# A table of lattice parameter a and density for crystals with the fluorite structure

Calculations with PBE+D3(BJ) in VASP 6.6.1 provide the lattice parameter a and density of the 11 crystals with the fluorite structure gathered in the table below.

| crystal | a (Å) | density (g/cm³) |
|---|---|---|
| MgH2 | 4.67 | 1.7 |
| BaF2 | 6.24 | 4.8 |
| NiSi2 | 5.38 | 4.9 |
| CoSi2 | 5.30 | 5.1 |
| CdF2 | 5.45 | 6.2 |
| ZrO2 | 5.09 | 6.2 |
| NbH2 | 4.50 | 6.9 |
| TcN2 | 4.83 | 7.4 |
| SnO2 | 5.12 | 7.5 |
| HgF2 | 5.62 | 9.0 |
| HfO2 | 5.05 | 10.9 |

Of the crystals listed, BaF2 has the largest lattice parameter a, 6.24 Å, and NbH2 the smallest, at 4.50 Å. As far as this set of crystals is concerned, the density gives no clear indication of the lattice parameter a. A mean lattice parameter a of 5.77 Å is found for the 3 crystals that contain fluorine, and of 4.99 Å for the rest.